The following table contains calculated values: the density, volume per atom and band gap of 12 crystals that contain oxygen, obtained with vdW-DF-cx in VASP.

| crystal | structure | density (g/cm³) | volume per atom (Å³) | band gap (eV) |
|---|---|---|---|---|
| TiPbSeO2 | Pmm2 | 6.939 | 17.5 | 0.0 |
| LiTaO3 | R3c | 7.364 | 10.6 | 3.7 |
| NbO2 | R3m | 5.460 | 12.7 | 0.0 |
| CuRhO2 | R-3m | 7.087 | 11.6 | 0.7 |
| CoO | rock salt | 6.902 | 9.0 | 0.0 |
| SrCaTi2O6 | P4/mmm | 4.541 | 11.7 | 1.8 |
| GeSnO3 | cubic perovskite | 6.126 | 13.0 | 1.7 |
| MgGeO3 | Cmcm | 5.153 | 9.3 | 2.6 |
| ThO2 | fluorite | 10.121 | 14.4 | 4.4 |
| MgCu3O4 | P-43m | 5.048 | 11.5 | 0.0 |
| ZrGeO3 | cubic perovskite | 5.100 | 13.8 | 1.4 |
| YCuO2 | R-3m | 5.039 | 15.2 | 2.7 |

The band gap does not follow the volume per atom in any evident way here. Although the volume per atom is almost equal for SrCaTi2O6 (11.7 Å³) and MgCu3O4 (11.5 Å³), the band gap differs markedly, at 1.8 eV against 0.0 eV. The volume per atom ranges from 9.0 Å³ for CoO to 17.5 Å³ for TiPbSeO2.